Transverse speed of sound and mean nearest-neighbour distance for crystals that contain tungsten

For 10 crystals that contain tungsten, the transverse speed of sound and mean nearest-neighbour distance were calculated with PET-OMat-S in UPET. The values are given below. Mean atomic masses are taken from the formulas, not from the calculations.

```
crystal             transverse speed of sound (km/s)  mean nearest-neighbour distance (Å)  mean atomic mass (u)
Ta3Nb4W2Mo (Amm2)                                1.9                                2.785                   138
Cu3W4 (Fmm2)                                     2.0                                2.605                   132
TiIrWMo (F-43m)                                  2.7                                2.717                   130
TiWSnTe6 (Cm)                                    1.2                                2.778                   124
Pd2PtWSi4 (Pm)                                   2.5                                2.493                    88
Hf2TaNbWC5 (Cm)                                  3.7                                2.232                    87
Ta2Nb2WMoC3N3 (Cm)                               3.7                                2.187                    75
ZrWMo2Si4 (Pmm2)                                 2.9                                2.530                    72
MgMnW2O8 (P2)                                    3.1                                1.926                    48
Al10WMo (P321)                                   4.5                                2.757                    46
```

The transverse speed of sound ranges from 1.2 km/s for TiWSnTe6 to 4.5 km/s for Al10WMo. A higher transverse speed of sound tends to go with a lower mean atomic mass, though not in every case. Against the tendency, the mean atomic mass of Cu3W4 is higher than that of TiWSnTe6 (132 u against 124 u), although Cu3W4 has the higher transverse speed of sound (2.0 km/s against 1.2 km/s).

Calculations of this kind do not show whether all of these crystals can be made. Some of them exist only on paper.